This exercise uses 6 crystals that contain selenium. Their volumes per atom come from calculations with revPBE+D3 in GPAW. Unlike the other values, the mean atomic mass follows directly from the formula.

| crystal | structure | volume per atom (Å³) | mean atomic mass (u) |
|---|---|---|---|
| BiSbTeSe2 | R3m | 29.5 | 123.26 |
| Hg4SeS3 | P3m1 | 26.3 | 122.19 |
| Cd4SeS3 | P3m1 | 25.5 | 78.10 |
| Ga2SeS | P6_3mc | 23.6 | 62.62 |
| Zn2SeS | P3m1 | 20.7 | 60.45 |
| Zn4SeS3 | P3m1 | 20.0 | 54.58 |

The volume per atom ranges from 20.0 Å³ for Zn4SeS3 to 29.5 Å³ for BiSbTeSe2. Check the order. Every crystal has the same place in the ranking by volume per atom as in the ranking by mean atomic mass. Consider Zn4SeS3 20.0 Å³, Cd4SeS3 25.5 Å³, Hg4SeS3 26.3 Å³. Only one element is replaced, by the next one down the group. The volume per atom goes up every time.